Calculated minimum direct gaps for 14 crystals that contain lead. Method: PBE0@PBE. Code: GPAW 26.7.0. Crystal structures: relaxed with PBEsol first. The values here were calculated on those. Mean atomic mass is not a calculated result. It follows from the formula.

\begin{tabular}{lrrr}
\hline
crystal & structure & mean atomic mass (u) & minimum direct gap (eV) \\
\hline
CdPbTe2O6 & Pm & 67.1 & 3.4 \\
CdGePbSe4 & I-4 & 101.2 & 3.2 \\
CsRbPbCl6 & F-43m & 70.9 & 3.2 \\
LaNbPb2O6 & Pmm2 & 74.2 & 3.8 \\
HgPb5Te5S & Cm & 158.9 & 1.9 \\
NbPb2SbO6 & Amm2 & 72.5 & 2.2 \\
Li4PbO4 & Cmcm & 33.2 & 3.7 \\
TlPbI2Br & P4/mmm & 149.1 & 2.4 \\
Mg3PbSe4 & P-43m & 74.5 & 3.1 \\
Sn5PbC6 & P3m1 & 72.7 & 1.8 \\
YTaPb2F12 & C222 & 57.0 & 7.0 \\
Li8PbO6 & R-3 & 23.9 & 4.9 \\
Pb2TeSeO6 & Pm & 71.7 & 4.3 \\
NbInPb2O6 & P4/mmm & 71.8 & 4.0 \\
\hline
\end{tabular}

Minimum direct gap runs from 1.8 eV for Sn5PbC6 up to 7.0 eV for YTaPb2F12. Minimum direct gap and mean atomic mass tend to move in opposite directions here. There are exceptions. CdGePbSe4 and NbPb2SbO6 go against this. Minimum direct gap: 3.2 eV for CdGePbSe4, 2.2 eV for NbPb2SbO6. Mean atomic mass: 101.2 u for CdGePbSe4, 72.5 u for NbPb2SbO6. So CdGePbSe4 has the larger minimum direct gap but the higher mean atomic mass.